**Bulk modulus and Young's modulus of crystals of space group C2/m**

We calculated the bulk modulus and Young's modulus of 16 crystals of space group C2/m with MACE-MPA-0+D3(BJ), using MACE, and list them in the table.

| crystal | bulk modulus (GPa) | Young's modulus (GPa) |
|---|---|---|
| YScIn2N4 | 156.22 | 233.17 |
| LiNbSO | 115.11 | 146.64 |
| As2Se3 | 22.64 | 36.25 |
| LiAsBr4 | 15.80 | 24.43 |
| ScGaO3 | 154.19 | 178.40 |
| Sr2ZrSnO6 | 151.58 | 194.76 |
| Mg5Zn2O7 | 164.47 | 257.95 |
| Ga2SeS4 | 27.58 | 38.30 |
| K2LaLuTe4 | 27.23 | 41.14 |
| GaAgCl4 | 18.53 | 21.31 |
| ZnCd3Cl8 | 20.28 | 25.05 |
| Zr3Se4S2 | 36.56 | 62.03 |
| As2S3 | 25.11 | 32.54 |
| Bi2Sb2Te3Se3 | 32.55 | 41.65 |
| HfSn2S6 | 45.85 | 64.20 |
| As2Te3 | 26.17 | 38.97 |

The Young's modulus and the bulk modulus largely go together: a higher Young's modulus usually comes with a higher bulk modulus. One exception is As2Se3, which has a higher Young's modulus than As2S3 (36.25 GPa against 32.54 GPa) but a lower bulk modulus (22.64 GPa against 25.11 GPa). Along the series As2S3 32.54 GPa, As2Se3 36.25 GPa, As2Te3 38.97 GPa, in which a single element moves down its group, the Young's modulus rises at each step.

Whether each of these crystals can be made is not something these calculations can decide, and some of them have so far existed only on paper.